Calculations with SevenNet-l3i5, performed in SevenNet, provide the mean nearest-neighbour distance and formation energy of 13 crystals of space group Pmmm, which are shown in the table.

| crystal | mean nearest-neighbour distance (Å) | formation energy (eV/atom) |
|---|---|---|
| Fe3CoNi8 | 2.480 | -0.08 |
| Fe6Co5Pd | 2.467 | -0.08 |
| NiPdPt2 | 2.696 | 0.00 |
| HfSn3O8 | 2.203 | -1.90 |
| CoCuRu2 | 2.583 | 0.29 |
| Zr2Pb2N3F3 | 2.284 | -1.47 |
| AlCuSnAs2 | 2.626 | 0.16 |
| Zr3HfSe8 | 2.828 | -1.08 |
| Hf2Pb2N3F3 | 2.261 | -1.59 |
| Pd2Pt2SiGe | 2.491 | -0.59 |
| Ti2Pb2N3F3 | 2.171 | -1.45 |
| Co2AgIr | 2.556 | 0.31 |
| CaCuSeO | 2.303 | -1.03 |

In this set, Zr3HfSe8 stands at the top in mean nearest-neighbour distance, with 2.828 Å, and Ti2Pb2N3F3 at the bottom, with 2.171 Å. A larger mean nearest-neighbour distance usually goes together with a higher formation energy in this table. The comparison of Zr3HfSe8 with Co2AgIr runs against this pattern. Although Zr3HfSe8 has a larger mean nearest-neighbour distance (2.828 Å versus 2.556 Å), its formation energy of -1.08 eV/atom is lower than that of Co2AgIr (0.31 eV/atom). The same kind of departure appears when NiPdPt2 is compared with CoCuRu2. At 2.696 Å, the mean nearest-neighbour distance of NiPdPt2 is larger than that of CoCuRu2, which is 2.583 Å, but the formation energy of NiPdPt2, at 0.00 eV/atom, is lower than the value of 0.29 eV/atom for CoCuRu2. No simple trend appears in the series Ti2Pb2N3F3 2.171 Å, Zr2Pb2N3F3 2.284 Å, Hf2Pb2N3F3 2.261 Å. A single element moves down its group, yet the mean nearest-neighbour distance goes up at some steps and down at others.